Calculations with r2SCAN in VASP 6.6.1 give the work function and density of states near the Fermi level of the 15 films with (001) faces listed in the table below. The crystal structures had been relaxed beforehand with another method, PBE.

| crystal | crystal structure | film | work function (eV) | DOS within 0.2 eV of the Fermi level (states/eV per atom) |
|---|---|---|---|---|
| GaPt(001) | P2_13 | 9.9 Å | 4.7 | 0.3 |
| PdSi(001) | P2_13 | 9.8 Å | 4.6 | 0.4 |
| NiAs2(001) | Pa-3 | 8.7 Å | 5.0 | 0.4 |
| NaHg(001) | Cmcm | 8.0 Å | 2.9 | 0.4 |
| Au(001) | bcc | 8.3 Å | 4.9 | 0.3 |
| TiSi2(001) | Fddd | 6.4 Å | 3.8 | 0.8 |
| WSiGe(001) | Cmcm | 7.0 Å | 4.4 | 0.6 |
| Ta2NbSi6(001) | C222 | 6.6 Å | 4.2 | 0.8 |
| NiSi(001) | Pnma | 11.3 Å | 4.5 | 0.4 |
| Cs2AgF4(001) | I4/mmm | 22.2 Å | 4.4 | 0.5 |
| CoMo2S4(001) | C2/m | 10.8 Å | 5.3 | 0.7 |
| ZrNi(001) | Cmcm | 6.1 Å | 3.8 | 1.0 |
| AlCo(001) | P2_13 | 6.9 Å | 4.6 | 1.1 |
| VPt2(001) | Immm | 4.2 Å | 5.5 | 1.6 |
| IrW(001) | Pmma | 4.9 Å | 5.2 | 0.9 |

Of all the crystals in the table, VPt2(001) has the largest work function, 5.5 eV, and NaHg(001) the smallest, 2.9 eV. If one sorts the table by density of states near the Fermi level, the work function shows no clear pattern along the list.